## Calculated minimum direct gap and effective electron mass for crystals of three elements

For 9 crystals of three elements we have calculated the minimum direct gap and effective electron mass with r2SCAN+D3(BJ), using GPAW, and the results are collected in the following table. Before these calculations were made, the crystal structures had been relaxed with a different method, PBEsol. We should add that the mean atomic mass does not come from the calculations, since it is fixed by the chemical formula alone.

\begin{tabular}{lrrrr}
\hline
crystal & structure & minimum direct gap (eV) & mean atomic mass (u) & electron mass (mₑ) \\
\hline
CaBe2As2 & P-3m1 & 1.8 & 42 & 0.389 \\
Cs2RbI3 & I4/mmm & 4.5 & 122 & 0.351 \\
CaBe2Sb2 & P-3m1 & 1.3 & 60 & 0.327 \\
Al3AsP2 & P3m1 & 2.9 & 36 & 0.324 \\
Al2InN3 & I-4m2 & 2.2 & 35 & 0.233 \\
CuAg2Br3 & P-3m1 & 0.7 & 86 & 0.210 \\
Al2SbAs & P3m1 & 0.8 & 63 & 0.136 \\
Al2InAs3 & I-4m2 & 1.6 & 66 & 0.100 \\
ZnHgSe2 & P3m1 & 0.4 & 106 & 0.046 \\
\hline
\end{tabular}

The minimum direct gap ranges from 0.4 eV for ZnHgSe2 up to 4.5 eV for Cs2RbI3. In most cases, a crystal with a larger minimum direct gap also has a larger effective electron mass, though this should be read as a tendency rather than a strict rule. Looking closely, Al3AsP2 and CaBe2As2 do not fit the pattern. The minimum direct gap is 2.9 eV for Al3AsP2 and 1.8 eV for CaBe2As2, while the effective electron mass is 0.324 mₑ for Al3AsP2 and 0.389 mₑ for CaBe2As2, so the effective electron mass of Al3AsP2 is smaller.